This entry collects electron affinity, surface energy, mean nearest-neighbour distance and ionisation energy for 6 films with (001) faces that contain sulfur. None of the values is measured: I calculated all of them in the unnamed code with PBE.

\begin{tabular}{lrrrrrr}
\hline
crystal & crystal structure & film & electron affinity (eV) & surface energy (J/m²) & mean nearest-neighbour distance (Å) & ionisation energy (eV) \\
\hline
GaMo4S8(001) & F-43m & 4.9 Å & 4.82 & 0.41 & 2.3254 & 4.845 \\
SrLiSbS3(001) & P2\_1/c & 12.1 Å & 3.17 & 0.29 & 2.5353 & 5.011 \\
PbS(001) & rock salt & 9.0 Å & 3.50 & 0.24 & 2.8999 & 4.506 \\
Pb3Se2S(001) & Immm & 13.0 Å & 3.73 & 0.27 & 2.8676 & 4.712 \\
RuS2(001) & Pnnm & 19.8 Å & 4.78 & 1.39 & 2.2691 & 4.947 \\
TaTeS(001) & F-43m & 10.6 Å & 4.66 & 0.24 & 2.5495 & 4.704 \\
\hline
\end{tabular}

I find the highest ionisation energy for SrLiSbS3(001) and the lowest for PbS(001), at 5.011 eV and 4.506 eV respectively. On the whole, the ionisation energy is higher where the surface energy is higher. The ionisation energy of GaMo4S8(001) is lower than that of SrLiSbS3(001) (4.845 eV against 5.011 eV), even though GaMo4S8(001) has the higher surface energy (0.41 J/m² against 0.29 J/m²).